Hydrogen interstitials compared by maximum shift of a host atom and defect formation energy

The table below lists the maximum shift of a host atom and defect formation energy of 13 hydrogen interstitials, all calculated with MACE-MPA-0 in MACE 0.3.16.

| crystal | crystal structure | defect | max. shift of a host atom (Å) | defect formation energy (eV) |
|---|---|---|---|---|
| Mg6ZnS7 | R-3m | H interstitial, cell of 43 atoms | 0.329 | 1.358 |
| TaW2Mo2C5 | P3m1 | H interstitial, cell of 41 atoms | 0.043 | 0.438 |
| C | I4_1/amd | H interstitial, −1% biaxial strain in the (001) plane, cell of 33 atoms | 0.310 | 3.839 |
| TaNbGa6 | C2/m | H interstitial, cell of 25 atoms | 0.151 | 0.641 |
| TaMoN2 | P3m1 | H interstitial, cell of 33 atoms | 0.100 | 1.193 |
| SrCaCu10 | P6/mmm | H interstitial, cell of 37 atoms | 0.065 | −0.028 |
| FePt | P4/mmm | H interstitial, cell of 33 atoms | 0.066 | 0.263 |
| Nb3Pb | Pm-3n | H interstitial, cell of 33 atoms | 0.087 | −0.134 |
| Al4GaInN6 | Cm | H interstitial, cell of 37 atoms | 0.190 | 0.879 |
| Si | diamond | H interstitial, cell of 33 atoms | 0.444 | 1.175 |
| Zr2HfN3 | I4/mmm | H interstitial, cell of 31 atoms | 0.117 | 0.806 |
| Mg5Zn2O7 | C2/m | H interstitial, cell of 29 atoms | 0.261 | 2.064 |
| Cu3Ag | Cu3Au type | H interstitial, cell of 33 atoms | 0.032 | 0.085 |

Broadly, the crystals with a higher defect formation energy are the ones with a larger maximum shift of a host atom, though there are exceptions. The H interstitial in TaW2Mo2C5 doesn't fit that tendency. Its defect formation energy is higher than that of the H interstitial in Nb3Pb (0.438 eV against −0.134 eV), yet its maximum shift of a host atom is smaller (0.043 Å against 0.087 Å). At the top end for maximum shift of a host atom is the H interstitial in Si with 0.444 Å. At the bottom is the H interstitial in Cu3Ag with 0.032 Å.

Note on the defects: they are neutral, and the reference for added or removed atoms is the pure elements.